Elastic constant C13, mean nearest-neighbour distance and elastic constant C44 in a set of crystals that contain scandium

The table gives the elastic constant C13, mean nearest-neighbour distance and elastic constant C44 of 6 crystals that contain scandium, all of which I computed at the PET-MAD-S 1.6 level using UPET 0.3.1.

| crystal | structure | C13 (GPa) | mean nearest-neighbour distance (Å) | C44 (GPa) |
|---|---|---|---|---|
| NaScAg2As2 | P-62m | 38.87 | 2.7477 | 27.98 |
| YScIn2N4 | P3m1 | 102.70 | 2.1501 | 53.97 |
| Sc6VTe2 | P-62m | 42.11 | 2.8644 | 50.94 |
| Sc3Al3Ga2N8 | P3m1 | 118.00 | 1.9480 | 56.28 |
| Sc2AlN3 | I4/mmm | 109.89 | 2.0744 | 197.69 |
| YSc2N3 | I4/mmm | 71.79 | 2.2107 | 144.73 |

As a rule, though not without exceptions, the crystals with a higher elastic constant C13 are those whose mean nearest-neighbour distance is smaller. An exception is found for Sc6VTe2 and NaScAg2As2: the elastic constant C13 of Sc6VTe2 is higher (42.11 GPa against 38.87 GPa), yet its mean nearest-neighbour distance is larger (2.8644 Å against 2.7477 Å). Of all entries, Sc6VTe2 has the largest mean nearest-neighbour distance (2.8644 Å) and Sc3Al3Ga2N8 the smallest (1.9480 Å).